Here we look at 9 crystals of space group P6_3mc. For each one, the table gives the density, band gap and lattice parameter a, calculated with MS-B86bl using VASP 6.6.1.

| crystal | density (g/cm³) | band gap (eV) | a (Å) |
|---|---|---|---|
| YGaCO | 5.598 | 1.82 | 3.483 |
| YAlCO | 4.406 | 1.60 | 3.453 |
| YScCO | 4.280 | 1.54 | 3.561 |
| YInCO | 6.043 | 1.25 | 3.619 |
| HfNiGe | 11.195 | 0.00 | 4.063 |
| MgAuAs | 8.502 | 0.00 | 4.312 |
| ZrNiGe | 7.814 | 0.00 | 4.084 |
| TaNiGe | 12.168 | 0.00 | 4.084 |
| NbNiGe | 8.688 | 0.00 | 4.083 |

The density spans a range from 4.280 g/cm³ for YScCO up to 12.168 g/cm³ for TaNiGe. These are the lowest and highest values in the table. There is a tendency in the table: where the band gap is larger, the density is usually lower. It is a tendency, not a strict law, so some crystals may not follow it. YGaCO does not follow this pattern. Its band gap of 1.82 eV is larger than the 1.54 eV of YScCO, yet its density, 5.598 g/cm³, is higher than that of YScCO (4.280 g/cm³).